# Calculated Young's modulus, minimum optical phonon frequency and maximum zone-centre phonon frequency without LO shift for crystals of space group Pmn2_1

Using MACE with MACE-MPA-0+D3(BJ), we calculated the Young's modulus, minimum optical phonon frequency and maximum zone-centre phonon frequency without LO shift of 13 crystals of space group Pmn2_1. The table summarises these values. The mean atomic mass is simply worked out from the formula, so it is not a result of the calculations.

```
crystal   Young's modulus (GPa)  mean atomic mass (u)  min. optical phonon at Γ (cm⁻¹)  max. phonon at Γ, no LO shift (cm⁻¹)
In2TeSe                      32                 109.1                            15.75                                205.87
WMoTeS3                      80                  83.9                            17.57                                422.66
GaInSe2                      47                  85.6                            20.47                                261.78
Sb2SeSI2                     28                 101.4                            23.81                                289.12
In2SeS                       47                  85.2                            37.11                                287.84
ScInO3                      143                  41.6                            41.56                                627.67
GaAlSb2                      68                  85.1                            52.19                                301.81
VAsO5                        72                  29.4                            60.59                               1041.99
LiGaS2                       55                  35.2                            76.04                                462.21
InBN2                       252                  38.4                            89.13                                825.54
HfGeO4                      264                  52.5                            90.11                                776.65
ScTiO3                      249                  28.2                            96.02                                640.55
ZrGeO4                      236                  38.0                            97.03                                750.92
```

The highest maximum zone-centre phonon frequency without LO shift in the table belongs to VAsO5 (1041.99 cm⁻¹). The lowest maximum zone-centre phonon frequency without LO shift belongs to In2TeSe (205.87 cm⁻¹). There is a general tendency for the mean atomic mass to be lower in crystals whose maximum zone-centre phonon frequency without LO shift is higher. Compare HfGeO4 with LiGaS2. Although the maximum zone-centre phonon frequency without LO shift of HfGeO4 (776.65 cm⁻¹) is higher than that of LiGaS2 (462.21 cm⁻¹), the mean atomic mass of HfGeO4 (52.5 u) is higher than that of LiGaS2 (35.2 u). The mean maximum zone-centre phonon frequency without LO shift is 261.15 cm⁻¹ among the 4 crystals that contain selenium and 650.00 cm⁻¹ among the rest.